The following table covers 14 crystals of space group P-6m2 that contain ruthenium. Their density and volume per atom are not measured values but results of MACE-MPA-0 calculations that I carried out with MACE. Unlike the other columns, the mean atomic mass was not calculated but derived from the formula of each crystal. Not all of these crystals are necessarily possible to make, and calculations of this kind do not settle the question. Some exist only on paper.

```
crystal     density (g/cm³)  mean atomic mass (u)  volume per atom (Å³)
IrRu5                 13.84                116.26                 13.95
IrRu7                 13.41                112.46                 13.93
Ru4WMo3               12.18                109.50                 14.93
RhRu7                 12.11                101.30                 13.89
CoRu7                 11.73                 95.80                 13.56
NiRu5                 11.58                 94.01                 13.48
CoRu3                 11.35                 90.54                 13.24
AlRu7                 10.96                 91.81                 13.91
AlRu5                 10.57                 88.72                 13.94
LaDyRu6BC3            10.10                 79.56                 13.08
LaDyRu6B3C             9.79                 79.36                 13.46
Ru2GeO                 9.44                 72.69                 12.79
RuMo3N4                9.35                 55.62                  9.88
Sc2RuN2O2              5.01                 35.86                 11.89
```

As a tendency, the mean atomic mass and the volume per atom rise together: the crystals whose mean atomic mass is higher are mostly those whose volume per atom is larger. CoRu7 does not fit this tendency: its mean atomic mass is higher than that of AlRu5 (95.80 u against 88.72 u), yet its volume per atom is smaller (13.56 Å³ against 13.94 Å³). Of the crystals in the table, Ru4WMo3 has the largest volume per atom (14.93 Å³) and RuMo3N4 the smallest (9.88 Å³). The volume per atom increases steadily along CoRu7 13.56 Å³, RhRu7 13.89 Å³, IrRu7 13.93 Å³, where only one element changes, descending one group.